## Calculated maximum atomic spin moment and band gap for crystals that contain potassium

The 10 crystals that contain potassium in this table are compared by maximum atomic spin moment and band gap. The calculations used HSE06 and were run in VASP. The structures used here come from an earlier relaxation with r2SCAN. Unlike the calculated properties, the mean atomic mass requires nothing beyond the formula.

| crystal | structure | mean atomic mass (u) | max. spin moment of an atom (μB) | band gap (eV) |
|---|---|---|---|---|
| KMnBi | P4/nmm | 101 | 4.4 | 1.18 |
| KHf2FeO6 | Amm2 | 55 | 4.1 | 2.62 |
| K3NaFeCl6 | R-3m | 37 | 3.7 | 3.75 |
| KMnAgCl6 | P312 | 46 | 3.4 | 1.28 |
| KLiMnCl6 | P312 | 35 | 3.3 | 2.37 |
| KNaMnCl6 | P312 | 37 | 3.3 | 2.40 |
| KNiF3 | cubic perovskite | 31 | 1.8 | 6.25 |
| KMgNiIO6 | P312 | 34 | 1.7 | 4.02 |
| KRu2BiO6 | Imm2 | 55 | 1.4 | 0.00 |
| KLaRu2O6 | I-42m | 48 | 1.4 | 0.00 |

Sorted by mean atomic mass, the crystals fall roughly into the reverse order by band gap. A higher mean atomic mass usually comes with a smaller band gap. Compare KHf2FeO6 (mean atomic mass 55 u, band gap 2.62 eV) with KMnAgCl6 (mean atomic mass 46 u, band gap 1.28 eV). The mean atomic mass is higher for KHf2FeO6, but the band gap is larger, contrary to the tendency.

Such calculations leave open whether all these crystals can be made. Several of them exist only on paper.